# Point defects in crystals that contain niobium: calculated maximum shift of a host atom and outward shift of the neighbours

Using MACE at the MACE-MPA-0+D3(BJ) level, we calculated the maximum shift of a host atom and outward shift of the neighbours of 13 point defects in crystals that contain niobium. The results are tabulated below.

| crystal | crystal structure | defect | max. shift of a host atom (Å) | mean outward shift of neighbours (Å) |
|---|---|---|---|---|
| Sr2ScNbO6 | I4/m | O vacancy (6-fold site), cell of 29 atoms | 0.108 | 0.07 |
| NbO2 | I4_1/a | O vacancy (site 1 of 2), cell of 23 atoms | 0.120 | -0.04 |
| LiNbO3 | R3c | Li vacancy, cell of 39 atoms | 0.138 | 0.10 |
| Li2TaNbO6 | R3 | Nb-on-Li antisite (site 2 of 2), cell of 40 atoms | 0.176 | 0.03 |
| LiNbGeO5 | Pnma | Li-on-Nb antisite, cell of 32 atoms | 0.200 | 0.02 |
| Ba3CaNb2O9 | P-3m1 | Nb vacancy, cell of 29 atoms | 0.209 | 0.09 |
| Sc2TaNbO8 | P2 | Sc vacancy (site 2 of 2), cell of 23 atoms | 0.226 | 0.08 |
| Li2NbSbO6 | R3 | Nb vacancy, cell of 39 atoms | 0.240 | 0.12 |
| Mg2NbAlO6 | R3 | Al vacancy, cell of 39 atoms | 0.284 | 0.23 |
| ScNbPb2O6 | Amm2 | Pb vacancy, cell of 29 atoms | 0.285 | 0.21 |
| NbI2O | C2 | Nb vacancy, cell of 31 atoms | 0.354 | 0.11 |
| NaLiTaNbO6 | R3 | O vacancy (3-fold site), cell of 39 atoms | 0.368 | 0.14 |
| YScNb2O8 | P2 | Nb vacancy (4-fold site), cell of 23 atoms | 0.675 | 0.41 |

The outward shift of the neighbours and the maximum shift of a host atom broadly move together: crystals with a larger outward shift of the neighbours mostly show a larger maximum shift of a host atom. The tendency does not hold for the O vacancy in Sr2ScNbO6 and the Li-on-Nb antisite in LiNbGeO5. The outward shift of the neighbours is 0.07 Å for the O vacancy in Sr2ScNbO6 and 0.02 Å for the Li-on-Nb antisite in LiNbGeO5, while the maximum shift of a host atom is 0.108 Å and 0.200 Å respectively, so the maximum shift of a host atom of the O vacancy in Sr2ScNbO6 is smaller.

The Li vacancy in LiNbO3 and the Sc vacancy in Sc2TaNbO8 provide a further counter-example. The outward shift of the neighbours is larger for the Li vacancy in LiNbO3 than for the Sc vacancy in Sc2TaNbO8, at 0.10 Å and 0.08 Å respectively, whereas the maximum shift of a host atom of the Li vacancy in LiNbO3 (0.138 Å) is smaller than that of the Sc vacancy in Sc2TaNbO8 (0.226 Å). Of the crystals listed, the Nb vacancy in YScNb2O8 has the largest outward shift of the neighbours (0.41 Å) and the O vacancy in NbO2 the smallest (-0.04 Å).